For 7 point defects in crystals that contain silicon, distance to the site's neighbours, change in volume per atom and maximum atomic spin moment as calculated with PBEsol using GPAW 26.7.0.

```
crystal	crystal structure	defect	mean distance to neighbours (Å)	change in volume (%)	max. spin moment of an atom (μB)
Ru4SiGe3	R3	Co-doped, cell of 32 atoms	2.715	-0.77	0.7
FeSi	P2_13	P-doped, cell of 32 atoms	2.537	-0.19	0.1
SiGe3O8	C2	12.5% Cl	2.527	20.88	0.2
TiSiC2	P3m1	P-doped, cell of 36 atoms	2.272	3.26	0.1
Si3GeO8	Cmmm	Bi-doped, cell of 48 atoms	2.102	5.11	0.2
Si3Ge3N8	Pm	6.25% C	1.844	1.38	0.2
SiO2	P3_221	16.7% B	1.461	-6.36	0.2
```

Distance to the site's neighbours shows no clear dependence on change in volume per atom among these crystals. Of all entries, Co-doped Ru4SiGe3 has the largest distance to the site's neighbours and SiO2 with 16.7% B the smallest distance to the site's neighbours, with 2.715 Å and 1.461 Å.